Listed are 13 films that contain chlorine with their ionisation energy, band gap and electron affinity, each calculated with PBE+D3(BJ) in VASP 6.6.1. Structural relaxation had been carried out separately, with PBEsol.

```
crystal          crystal structure                    film  ionisation energy (eV)  band gap (eV)  electron affinity (eV)
Cd2PCl(11-20)                 P3m1                   8.6 Å                     5.3           0.94                   4.364
Cu5Cl3F2(110)                    –   9 Å, F at the surface                     4.7           0.70                   4.045
Cu5Br2Cl3(110)                   –  9 Å, Br at the surface                     5.1           1.12                   3.974
Cu5I2Cl3(110)                    –   9 Å, I at the surface                     4.6           0.87                   3.700
Mg2BrCl3(11-20)              P-6m2                  10.8 Å                     6.6           3.02                   3.580
CuCl(11-20)               wurtzite                   3.7 Å                     4.8           1.67                   3.125
Rb2CdCl4(100)               I4/mmm                  13.0 Å                     6.2           3.21                   2.982
Na3Ag2Cl5(010)                Immm                  11.0 Å                     5.1           2.16                   2.977
KClO4(001)                    Pnma                   7.3 Å                     7.5           5.64                   1.879
Na2BrCl(110)                P4/mmm                   8.7 Å                     6.5           4.66                   1.870
BaCl2(010)                    Pnma                   9.3 Å                     6.7           5.08                   1.600
CsRbCl2(110)                P4/mmm                  10.1 Å                     5.8           4.61                   1.148
KCl(001)                 rock salt                  18.7 Å                     6.2           5.08                   1.142
```

Where the band gap is larger, the electron affinity is mostly smaller. The tendency does not hold for KClO4(001) and CsRbCl2(110): the band gap of KClO4(001) is larger (5.64 eV against 4.61 eV), but its electron affinity, 1.879 eV, is larger than that of CsRbCl2(110), 1.148 eV. Averaged over the 4 crystals that contain copper, the electron affinity is 3.711 eV, against 2.394 eV for the rest.